**Sheets that contain selenium: calculated ionisation energy and band gap**

We have now completed PBE0@PBE calculations in GPAW 26.7.0 for 13 sheets that contain selenium, and the table below gives the resulting ionisation energy and band gap for each of them. All calculations start from structures that had previously been relaxed with PBEsol.

| crystal | ionisation energy (eV) | band gap (eV) |
|---|---|---|
| SnSeO4 | 9.0 | 5.49 |
| Al6Se5S | 6.8 | 3.44 |
| In12TeSe10S | 6.7 | 3.14 |
| NbSeSBr2 | 5.9 | 3.06 |
| NbSeSCl2 | 5.9 | 3.04 |
| NbSeSI2 | 5.9 | 2.92 |
| TaSeSI2 | 5.7 | 2.85 |
| WMoSe4 | 5.7 | 2.77 |
| PbSe | 5.0 | 2.38 |
| Pb4TeSe3 | 4.9 | 2.00 |
| Pb2TeSe | 5.0 | 1.89 |
| ZrHfSe4 | 6.2 | 1.79 |
| Sb2Te2Se | 5.3 | 1.48 |

On the whole, crystals with a higher ionisation energy also tend to have a larger band gap, although the trend is not without exceptions. Against this trend, ZrHfSe4 combines a higher ionisation energy than TaSeSI2 (6.2 eV versus 5.7 eV) with a band gap that is smaller (1.79 eV versus 2.85 eV). If we group together the 3 crystals that contain lead, their mean ionisation energy comes to 5.0 eV, while the other crystals average 6.3 eV. The highest ionisation energy in the table belongs to SnSeO4 (9.0 eV), and the lowest to Pb4TeSe3 (4.9 eV).